**Band gap, density and mean nearest-neighbour distance of crystals that contain arsenic**

For 8 crystals that contain arsenic, the band gap, density and mean nearest-neighbour distance given below were calculated with PBE+D3(BJ)-ATM, using the unnamed code. The mean atomic mass is determined by the formula and requires no calculation.

| crystal | structure | band gap (eV) | density (g/cm³) | mean atomic mass (u) | mean nearest-neighbour distance (Å) |
|---|---|---|---|---|---|
| AlAs | wurtzite | 1.71 | 3.7 | 50.95 | 2.4530 |
| Al2In2AsP3 | Cmm2 | 1.28 | 4.0 | 56.43 | 2.4335 |
| AlGaIn2AsP3 | Cm | 0.99 | 4.4 | 61.77 | 2.4343 |
| As2O3 | P-3m1 | 0.82 | 5.6 | 39.57 | 2.1380 |
| Ga2In2AsP3 | Cmm2 | 0.60 | 4.7 | 67.12 | 2.4397 |
| MgZnAsF | P3m1 | 0.41 | 3.7 | 45.90 | 2.1599 |
| NbAs | I4_1md | 0.00 | 8.1 | 83.91 | 2.6059 |
| NbAs | WC type | 0.00 | 8.1 | 83.91 | 2.6117 |

Where the band gap is larger, the density is mostly lower. Although AlGaIn2AsP3 has a larger band gap than MgZnAsF (0.99 eV and 0.41 eV), its density of 4.4 g/cm³ is higher than the 3.7 g/cm³ of MgZnAsF. The 3 crystals that contain aluminium have a mean density of 4.0 g/cm³, the others a mean of 6.0 g/cm³.